Using PBE as implemented in the unnamed code, we computed the ionisation energy and band gap of 11 films with (10-10) faces. The table below summarizes these values.

```
crystal               crystal structure              film  ionisation energy (eV)  band gap (eV)
Na3LiI4(10-10)                     R-3m             3.9 Å                    5.55            2.9
GeC(10-10)                     wurtzite  14.1 Å, H-capped                    4.35            2.5
ZnS(10-10)                       P6_3mc             6.7 Å                    5.95            2.1
AlAs(10-10)                    wurtzite             6.9 Å                    5.39            1.6
MgTe(10-10)                   NiAs type             7.3 Å                    5.64            1.5
GaP(10-10)                     wurtzite            16.8 Å                    5.22            1.4
MgZn3Cd2O6(10-10)                  P31m            10.2 Å                    5.77            1.1
AgHF2(10-10)                       R-3m             5.6 Å                    6.45            1.1
CdPbTe2(10-10)                     R-3m             6.5 Å                    4.74            0.6
Al3In3Sb2AsP3(10-10)               P31m            18.9 Å                    4.43            0.4
Ge(10-10)                           R-3   9.4 Å, H-capped                    4.49            0.3
```

Sorting the crystals by band gap brings no visible order to their ionisation energy. Of all the entries, AgHF2(10-10) reaches the highest ionisation energy, 6.45 eV, whereas GeC(10-10) shows the lowest, 4.35 eV.